The table lists 13 crystals of space group P4mm with their mean nearest-neighbour distance and density. All values come from rev-vdW-DF2 calculations run in VASP 6.6.1.

```
crystal      mean nearest-neighbour distance (Å)  density (g/cm³)
Cd8Te2Se3S3                                2.722             6.52
Fe2AsCl                                    2.423             5.19
Ni2Ru2SiGe                                 2.369             9.13
Al2TlSbC                                   2.300             5.77
CoSbS3                                     2.288             4.79
Al2TlAsC                                   2.273             5.54
Al2TlPC                                    2.244             5.03
Cd3Sn5O8                                   2.226             5.96
GeSn3O4                                    2.192             6.02
MgGeSn4O6                                  2.149             5.46
MgCdSnO3                                   2.141             5.20
TiNbCr2N2                                  2.047             7.01
MgCdCu2O4                                  2.004             5.12
```

Ni2Ru2SiGe has the highest density here, 9.13 g/cm³. CoSbS3 has the lowest, 4.79 g/cm³. Now compare the density with the mean nearest-neighbour distance. In this table there is no clear relation between them. Group the crystals. The 3 that contain germanium have a mean density of 6.87 g/cm³. The remaining ones have a mean of 5.61 g/cm³. In the series Al2TlPC 5.03 g/cm³, Al2TlAsC 5.54 g/cm³, Al2TlSbC 5.77 g/cm³, one element is swapped for the next one down its group. Each swap raises the density.